Work function and density of states near the Fermi level of films that contain hafnium from calculation

We report the work function and density of states near the Fermi level of 9 films that contain hafnium. Each value was calculated with r2SCAN, as implemented in GPAW 26.7.0. Prior to these calculations, the structures were relaxed with PBE.

| crystal | crystal structure | film | work function (eV) | DOS within 0.2 eV of the Fermi level (states/eV per atom) |
|---|---|---|---|---|
| HfGa(11-20) | WC type | 6.2 Å | 3.23 | 0.59 |
| Hf2Nb3C5(001) | – | 11 Å, Hf at the surface | 3.29 | 0.27 |
| HfP(001) | rock salt | 15.7 Å | 3.68 | 0.39 |
| Hf2Ga(101) | I4/mcm | 10.4 Å | 3.71 | 0.84 |
| HfTiSi2(010) | Pmc2_1 | 15.4 Å | 3.97 | 0.58 |
| LiHfGa(11-20) | P-6m2 | 11.0 Å | 4.04 | 0.91 |
| Hf3NbN4(100) | C2/m | 10.4 Å | 4.23 | 0.48 |
| HfPtGe2(100) | Pmn2_1 | 7.7 Å | 4.44 | 0.59 |
| HfWO4(100) | Cmmm | 10.2 Å | 4.73 | 0.43 |

No systematic trend connects the density of states near the Fermi level with the work function in the table. The largest work function in the set belongs to HfWO4(100), at 4.73 eV, while HfGa(11-20) has the smallest work function, at 3.23 eV.